Below are 17 point defects in crystals that contain oxygen. Their maximum atomic spin moment and maximum gap near the Fermi level were calculated with vdW-DF-cx. The program was SIESTA. The structures used here come from an earlier relaxation with r2SCAN.

| crystal | crystal structure | defect | max. spin moment of an atom (μB) | max. gap near the Fermi level (eV) |
|---|---|---|---|---|
| Ba2LaNbO6 | I4/m | Ba-on-La antisite, cell of 40 atoms | 0.13 | 3.13 |
| CaH2CClO3 | C2/m | La-doped, cell of 32 atoms | 0.21 | 3.17 |
| Y2ScAlO6 | R-3 | Y vacancy, cell of 39 atoms | 0.53 | 4.37 |
| La2Si2O7 | P2_1/m | 12.5% Bi | 0.28 | 2.80 |
| Ta2O5 | C2/c | 10% N | 0.63 | 2.03 |
| LiLa2FeO6 | R-3 | Rh-doped, cell of 40 atoms | 2.24 | 0.20 |
| YScSi2O7 | C2 | Ga-doped, cell of 33 atoms | 0.51 | 4.59 |
| ZrO2 | P4_2/nmc | Ta-doped, cell of 24 atoms | 0.57 | 3.77 |
| SrTiO3 | I4/mcm | N-doped, cell of 40 atoms | 0.48 | 1.42 |
| In2O3 | R-3c | 3.57% Li | 0.18 | 1.15 |
| CuPbAsO4 | P-1 | O interstitial, cell of 29 atoms | 0.50 | 1.38 |
| Y2O3 | Ia-3 | Ba-doped, cell of 40 atoms | 0.07 | 4.05 |
| LaYAl2O6 | Imm2 | Y vacancy, cell of 39 atoms | 0.36 | 4.13 |
| LaVO4 | I4_1/amd | Ti-doped, cell of 36 atoms | 0.16 | 3.03 |
| Mg3ZnO4 | Cmmm | Zn vacancy, cell of 31 atoms | 0.23 | 3.80 |
| MgO2 | Pa-3 | 3.12% B | 0.14 | 1.98 |
| LaAlO3 | R-3c | 7.14% Pb | 0.28 | 2.48 |

The largest maximum gap near the Fermi level in the table belongs to Ga-doped YScSi2O7, at 4.59 eV. The smallest belongs to Rh-doped LiLa2FeO6, at 0.20 eV. Sort the crystals by maximum gap near the Fermi level. The maximum atomic spin moment then follows no clear trend. 4 crystals in the table contain yttrium. Their mean maximum gap near the Fermi level is 4.29 eV. The mean for the others is 2.33 eV.